### Calculated formation energy and band gap of crystals of space group R3m that contain phosphorus

The table below lists the formation energy and band gap of 10 crystals of space group R3m that contain phosphorus, calculated with LDA in SIESTA.

```
crystal     formation energy (eV/atom)  band gap (eV)
GaAuAsP                           0.05            0.0
In2SbP                           -0.09            0.0
InB4P5                           -0.23            0.0
MgSnAsP                          -0.24            0.0
AlIn6As3P4                       -0.25            0.2
Ga7P5N2                          -0.36            0.0
Ga7As3P4                         -0.36            1.2
AlInP2                           -0.38            1.2
AlGa4AsP4                        -0.42            1.3
InCdPS                           -0.45            0.8
```

At 0.05 eV/atom, the formation energy of GaAuAsP is the highest in the table, while InCdPS has the lowest, -0.45 eV/atom. There is a tendency for the formation energy to be lower where the band gap is larger. This does not hold for AlIn6As3P4 and Ga7P5N2. The band gap of AlIn6As3P4 is larger (0.2 eV against 0.0 eV), while its formation energy is higher (-0.25 eV/atom against -0.36 eV/atom).